## Computed defect formation energy and outward shift of the neighbours of point defects in crystals that contain phosphorus

For 11 point defects in crystals that contain phosphorus, the following table gives the defect formation energy and outward shift of the neighbours. These values come from calculations with SevenNet-l3i5, carried out in SevenNet 0.13.0.

```
crystal,crystal structure,defect,defect formation energy (eV),mean outward shift of neighbours (Å)
Al3Ga2InP6,P31m,"P vacancy (next to 3 Al and 1 Ga), cell of 35 atoms",3.7,0.2
Mg3P2,P-3m1,"Mg vacancy (6-fold site), cell of 29 atoms",1.6,0.2
AlIn3As2P2,R3m,"In-on-As antisite (next to 1 Al and 3 In), cell of 32 atoms",1.9,0.1
Ga3AsP2,P3m1,"As-on-P antisite (site 2 of 2), cell of 24 atoms",0.1,0.1
Ga6As5P,P3m1,"As vacancy (site 1 of 5), cell of 35 atoms",2.6,0.0
CaCo2P2,I4/mmm,"Ca vacancy, cell of 24 atoms",2.7,0.0
TaNb3AsP3,Pmm2,"Nb vacancy (next to 6 P), cell of 31 atoms",3.0,0.0
Al2AsP,P3m1,"As vacancy (site 2 of 2), cell of 31 atoms",3.5,0.0
Al6SbAsP4,Cm,"P vacancy (site 4 of 4), cell of 35 atoms",3.9,-0.1
AlGa2P3,P3m1,"Ga vacancy (site 2 of 2), cell of 23 atoms",3.3,-0.2
AlIn3P4,P-4m2,"P-on-In antisite (site 1 of 2), cell of 32 atoms",1.4,-0.3
```

The defect formation energy ranges from 0.1 eV for the As-on-P antisite in Ga3AsP2 up to 3.9 eV for the P vacancy in Al6SbAsP4, so these two crystals mark the lowest and the highest defect formation energy in the table. In this table, the defect formation energy and the outward shift of the neighbours show no clear relation to each other. Each defect here is neutral, and its energy is calculated for atoms exchanged with the pure elements.